Consider the 14 crystals of space group P4/mmm in the table below, whose volume per atom and density have been obtained from PBEsol calculations run in VASP 6.6.1. Note that the column for the mean atomic mass comes from the formula alone and not from the calculations.

```json
[
  {"crystal": "Mg2ScNbO6", "mean atomic mass (u)": 28.2, "volume per atom (Å³)": 12.43, "density (g/cm³)": 3.77},
  {"crystal": "TiNb2N3", "mean atomic mass (u)": 45.9, "volume per atom (Å³)": 10.14, "density (g/cm³)": 7.53},
  {"crystal": "NbAl2Ni9", "mean atomic mass (u)": 56.3, "volume per atom (Å³)": 11.21, "density (g/cm³)": 8.34},
  {"crystal": "Al4Ni3Pt", "mean atomic mass (u)": 59.9, "volume per atom (Å³)": 12.39, "density (g/cm³)": 8.03},
  {"crystal": "Ba2CeZrO6", "mean atomic mass (u)": 60.2, "volume per atom (Å³)": 15.97, "density (g/cm³)": 6.26},
  {"crystal": "TiNbCo2", "mean atomic mass (u)": 64.7, "volume per atom (Å³)": 13.38, "density (g/cm³)": 8.02},
  {"crystal": "ZnAlRh2", "mean atomic mass (u)": 74.5, "volume per atom (Å³)": 13.11, "density (g/cm³)": 9.44},
  {"crystal": "CsKBr2", "mean atomic mass (u)": 83.0, "volume per atom (Å³)": 41.96, "density (g/cm³)": 3.28},
  {"crystal": "Al2PdPt", "mean atomic mass (u)": 88.9, "volume per atom (Å³)": 14.20, "density (g/cm³)": 10.39},
  {"crystal": "Ta3Cr5", "mean atomic mass (u)": 100.4, "volume per atom (Å³)": 13.59, "density (g/cm³)": 12.26},
  {"crystal": "Al2CuPt3", "mean atomic mass (u)": 117.1, "volume per atom (Å³)": 13.88, "density (g/cm³)": 14.01},
  {"crystal": "InCuAgAu", "mean atomic mass (u)": 120.8, "volume per atom (Å³)": 16.45, "density (g/cm³)": 12.19},
  {"crystal": "ZnIn2Pt", "mean atomic mass (u)": 122.5, "volume per atom (Å³)": 18.24, "density (g/cm³)": 11.16},
  {"crystal": "TaIr2Mo", "mean atomic mass (u)": 165.3, "volume per atom (Å³)": 15.07, "density (g/cm³)": 18.21}
]
```

The mean atomic mass and the volume per atom tend to rise together: where the mean atomic mass is higher, the volume per atom is usually larger too. One exception is Ta3Cr5 compared with Ba2CeZrO6. Its mean atomic mass of 100.4 u exceeds the 60.2 u of Ba2CeZrO6, while its volume per atom of 13.59 Å³ is smaller than the 15.97 Å³ of Ba2CeZrO6. The volume per atom ranges from 10.14 Å³ for TiNb2N3 up to 41.96 Å³ for CsKBr2.

We should add that calculations like these do not establish that all of the crystals can be made. Some of them exist only on paper.